The entropy at 298 K, Young's modulus and linear thermal expansion coefficient at 300 K of crystals of space group P-43m

In the table that follows, 13 crystals of space group P-43m are listed together with their entropy at 298 K, Young's modulus and linear thermal expansion coefficient at 300 K, as calculated with PBEsol in VASP.

| crystal | entropy at 298 K (J/(K·mol of atoms)) | Young's modulus (GPa) | linear thermal expansion at 300 K (×10⁻⁶/K) |
|---|---|---|---|
| Si3GeC4 | 10 | 414 | 2.6 |
| Li4Zn3CdAs4 | 31 | 98 | 16.4 |
| B4As3N | 13 | 344 | 4.4 |
| Zn3BeSe4 | 33 | 86 | 7.4 |
| Mg4AgAu3Sb4 | 40 | 67 | 14.6 |
| K7NaSe4 | 44 | 21 | 28.7 |
| Li4MgZn3As4 | 29 | 100 | 16.3 |
| Al4PN3 | 14 | 209 | 4.2 |
| MgZn3O4 | 21 | 110 | 3.9 |
| Al4P3N | 19 | 140 | 3.5 |
| Cu3PSe4 | 37 | 64 | 9.2 |
| Be4Te3Se | 25 | 106 | 7.4 |
| Nb3VFe4Sb4 | 28 | 205 | 6.8 |

The Young's modulus ranges from 21 GPa for K7NaSe4 to 414 GPa for Si3GeC4. A tendency is seen for the entropy at 298 K to decrease as the Young's modulus increases: crystals with a higher Young's modulus mostly show a lower entropy at 298 K. The tendency does not hold for Nb3VFe4Sb4 and MgZn3O4. Here Nb3VFe4Sb4 has the higher Young's modulus (205 GPa, against 110 GPa for MgZn3O4), but its entropy at 298 K, 28 J/(K·mol of atoms), is higher than the 21 J/(K·mol of atoms) found for MgZn3O4. The 4 crystals that contain selenium have a mean Young's modulus of 69 GPa, while the mean for the remaining crystals is 187 GPa. The crystals Al4PN3 and Nb3VFe4Sb4 have nearly the same Young's modulus (209 GPa and 205 GPa), yet their entropies at 298 K differ clearly (14 J/(K·mol of atoms) and 28 J/(K·mol of atoms)).